### A look at minimum direct gap and layer spacing in sheets that contain bismuth

Here are 7 sheets that contain bismuth, each with its minimum direct gap and layer spacing. The numbers come from calculations with r2SCAN+D3(BJ), run in VASP.

| crystal | form | minimum direct gap (eV) | layer spacing (Å) |
|---|---|---|---|
| BiTeI | 4 layers | 0.777 | 7.074 |
| BiBrO | 2 layers | 3.045 | 8.269 |
| BiIO | 2 layers | 2.276 | 9.321 |
| Bi3SbTeSe3S2 | 2 layers | 0.546 | 9.790 |
| BiSbSe3 | turned 180°, Se over a deeper Se | 0.709 | 9.807 |
| BiSb3Te2Se4 | 3 layers | 0.786 | 9.956 |
| BiSbTeSe2 | turned 180°, Se over Se | 1.173 | 10.915 |

BiBrO has the largest minimum direct gap in the table. The smallest belongs to Bi3SbTeSe3S2. For this set of crystals, the minimum direct gap does not track the layer spacing. On average, the minimum direct gap is 0.803 eV for the 4 crystals that contain selenium. For the rest, it is 2.033 eV.